For 6 point defects in crystals that contain niobium, the density of states near the Fermi level, outward shift of the neighbours and defect formation energy were calculated with LDA in Quantum ESPRESSO, and the table gathers the results.

| crystal | crystal structure | defect | DOS within 0.4 eV of the Fermi level (states/eV per atom) | mean outward shift of neighbours (Å) | defect formation energy (eV) |
|---|---|---|---|---|---|
| HfTaNb2N4 | Pmm2 | Hf vacancy, cell of 31 atoms | 0.3 | 0.059 | 3.3 |
| Nb5Ge3 | I4/mcm | Ge vacancy (10-fold site), cell of 31 atoms | 0.5 | -0.034 | 3.2 |
| Ti3NbSi4 | Pmmm | Si-on-Nb antisite, cell of 32 atoms | 0.6 | -0.023 | 1.0 |
| Hf3Nb2Ga3 | P6_3/mcm | Hf-on-Nb antisite, cell of 32 atoms | 0.6 | 0.026 | 0.1 |
| Nb2W2Mo | I4/mmm | Mo-on-Nb antisite, cell of 25 atoms | 0.5 | -0.018 | 0.1 |
| NbWO4 | Cmmm | Nb-on-W antisite, cell of 24 atoms | 0.4 | 0.037 | -2.0 |

At the top stands the Hf vacancy in HfTaNb2N4, whose defect formation energy of 3.3 eV is the highest in the table. At the other end lies the Nb-on-W antisite in NbWO4, at -2.0 eV. There is no obvious trend linking density of states near the Fermi level to defect formation energy among these crystals. The defect energies are for neutral defects, with atoms exchanged with the pure elements.